**Crystals that contain bismuth compared by minimum direct gaps**

The rows hold 7 crystals that contain bismuth. Their minimum direct gaps are calculated values, obtained with PBE+U in GPAW. The structures were relaxed beforehand with PBEsol. Unlike the other values, mean atomic mass is taken directly from the formula.

```
crystal    structure  mean atomic mass (u)  minimum direct gap (eV)
ScAlBi2O6         R3                  58.6                    2.985
Li2NbBiO6         R3                  41.2                    1.760
Li2VBiO6          R3                  37.0                    1.420
CoBiO3          P4mm                  63.2                    1.370
Li2BiSbO6         R3                  44.1                    1.326
CuBiO2          Pnma                  76.1                    1.011
CuBiTe2         Pnma                 131.9                    0.774
```

The minimum direct gap of ScAlBi2O6 is the largest here, at 2.985 eV. That of CuBiTe2 is the smallest, at 0.774 eV. Crystals with a larger minimum direct gap tend to have a lower mean atomic mass. Exceptions exist. Take ScAlBi2O6: its minimum direct gap, 2.985 eV, is larger than that of Li2VBiO6, 1.420 eV. Yet its mean atomic mass, 58.6 u, is higher than that of Li2VBiO6, 37.0 u. Whether each of these crystals can be made is not shown by such calculations. Some are purely hypothetical.